Calculated volumes per atom of crystals of space group Fm-3m

The volumes per atom of 10 crystals of space group Fm-3m are listed below. They were computed with UPET, using PET-OMAD-S. The mean atomic mass is not a result of the calculations. It follows from the formula.

<table>
<tr><th>crystal</th><th>mean atomic mass (u)</th><th>volume per atom (Å³)</th></tr>
<tr><td>ZrB12</td><td>17</td><td>7.687</td></tr>
<tr><td>SrLi3</td><td>27</td><td>29.143</td></tr>
<tr><td>K3Na</td><td>35</td><td>60.610</td></tr>
<tr><td>Mg2ScTaS6</td><td>47</td><td>22.224</td></tr>
<tr><td>Sr2TaInO6</td><td>57</td><td>13.576</td></tr>
<tr><td>Ba2SbPS6</td><td>62</td><td>22.801</td></tr>
<tr><td>Rb2ScTlCl6</td><td>63</td><td>32.237</td></tr>
<tr><td>Nb3In</td><td>98</td><td>18.312</td></tr>
<tr><td>Cs2PtBr6</td><td>104</td><td>33.253</td></tr>
<tr><td>CdAu3</td><td>176</td><td>17.530</td></tr>
</table>

Knowing the mean atomic mass of a crystal here says little about its volume per atom. The volume per atom ranges from 7.687 Å³ for ZrB12 to 60.610 Å³ for K3Na. These results say nothing about whether each crystal can be made. Some have so far only been described on paper.